**Substitution energy, change in volume per atom and maximum gap near the Fermi level for a set of point defects in crystals that contain strontium**

The substitution energy, change in volume per atom and maximum gap near the Fermi level of 14 point defects in crystals that contain strontium are collected here. Each value is the result of a calculation with r2SCAN+rVV10 in the unnamed plane-wave code.

```
crystal     crystal structure                      defect  substitution energy (eV)  change in volume (%)  max. gap near the Fermi level (eV)
SrAgBiSe3              P2_1/m  Sb-doped, cell of 24 atoms                       0.5                -0.733                               1.121
Sr4SnO6                  R-3c  Ge-doped, cell of 44 atoms                       0.0                -1.475                               3.617
SrTiO3       cubic perovskite   Y-doped, cell of 40 atoms                       3.7                 4.618                               2.278
SrAlGaS4               P4/nbm  Hg-doped, cell of 28 atoms                       4.7                 0.510                               2.609
SrBi2O4                  C2/m   P-doped, cell of 28 atoms                       4.9                10.662                               1.099
SrLu2O4                  Cmcm  Ca-doped, cell of 28 atoms                      -0.1                -1.293                               3.387
Sr2SnO4                  Cmce  In-doped, cell of 28 atoms                       2.7                 1.065                               3.562
SrSc2O4                  Cmcm  Lu-doped, cell of 42 atoms                       0.2                 0.996                               3.229
SrHBr                  P4/nmm  Cl-doped, cell of 48 atoms                      -0.4                -0.572                               4.172
BaSrTi2O6                 R3m  Cl-doped, cell of 30 atoms                       3.2                 3.760                               2.245
SrHfO3                 I4/mcm  Zr-doped, cell of 40 atoms                       0.3                 0.225                               4.634
Sr3Ti2O7               I4/mmm   S-doped, cell of 48 atoms                       4.2                 2.659                               1.855
Sr2NbAlO6               Fm-3m  Pb-doped, cell of 40 atoms                       9.2                 5.502                               2.082
BaSr2Ti3O9              P-3m1  Sc-doped, cell of 30 atoms                       1.7                 2.646                               2.603
```

- The maximum gap near the Fermi level ranges from 1.099 eV for P-doped SrBi2O4 to 4.634 eV for Zr-doped SrHfO3.
- There is a broad trend in the table. A higher substitution energy tends to go with a smaller maximum gap near the Fermi level, though not in every case.
- Not every crystal fits. Hg-doped SrAlGaS4 has the higher substitution energy (4.7 eV, against 0.5 eV for Sb-doped SrAgBiSe3) but the larger maximum gap near the Fermi level (2.609 eV, against 1.121 eV).

Defect energies are for neutral defects, with atoms exchanged with the pure elements.